## Overview of maximum atomic spin moment, change in volume per atom, substitution energy and density of states near the Fermi level in manganese-doped crystals that contain nitrogen

This table collects calculated maximum atomic spin moment, change in volume per atom, substitution energy and density of states near the Fermi level for 11 manganese-doped crystals that contain nitrogen, obtained with PBEsol in the unnamed plane-wave code.

| crystal | crystal structure | defect | max. spin moment of an atom (μB) | change in volume (%) | substitution energy (eV) | DOS within 0.4 eV of the Fermi level (states/eV per atom) |
|---|---|---|---|---|---|---|
| HfMoN2 | P-6m2 | Mn-doped, cell of 36 atoms | 3.632 | 0.1 | -0.171 | 0.479 |
| NbMoN2 | P-6m2 | Mn-doped, cell of 36 atoms | 3.457 | -0.2 | -0.558 | 0.376 |
| VWN2 | Imm2 | Mn-doped, cell of 32 atoms | 2.766 | 0.2 | 1.761 | 0.437 |
| HfTi2CN2 | Imm2 | Mn-doped, cell of 30 atoms | 2.571 | -0.2 | 3.477 | 0.376 |
| MoN | P6_3/mmc | Mn-doped, −0.8% biaxial strain in the (0001) plane, cell of 32 atoms | 2.462 | -0.4 | 0.726 | 0.424 |
| Nb2W2CN3 | Pm | Mn-doped, cell of 24 atoms | 2.174 | -0.9 | 0.433 | 0.198 |
| CrMo3N4 | P-6m2 | Mn-doped, cell of 32 atoms | 2.154 | 0.3 | 0.831 | 0.530 |
| TiMo3N4 | P-6m2 | Mn-doped, cell of 32 atoms | 1.859 | -0.7 | 0.834 | 0.451 |
| VFe2N3 | P3m1 | Mn-doped, cell of 24 atoms | 1.333 | -1.0 | 0.923 | 0.716 |
| Ti3CN2 | Immm | Mn-doped, cell of 30 atoms | 0.803 | -1.0 | 3.304 | 0.370 |
| TiNbCN | R3m | Mn-doped, cell of 28 atoms | 0.798 | -0.6 | 3.371 | 0.396 |

Where the change in volume per atom is larger, the maximum atomic spin moment is usually larger too. Mn-doped CrMo3N4 has a larger change in volume per atom than Mn-doped NbMoN2 (0.3 % against -0.2 %), yet its maximum atomic spin moment is smaller: 2.154 μB against 3.457 μB. The tendency also fails for Mn-doped TiNbCN relative to Mn-doped Nb2W2CN3: despite a larger change in volume per atom (-0.6 % against -0.9 %), Mn-doped TiNbCN shows a smaller maximum atomic spin moment, namely 0.798 μB against 2.174 μB. For the 4 crystals that contain carbon, the mean change in volume per atom comes to -0.7 %. The remaining crystals average -0.2 %. Neutral defects are assumed throughout, and atoms are exchanged with the pure elements in computing their energies.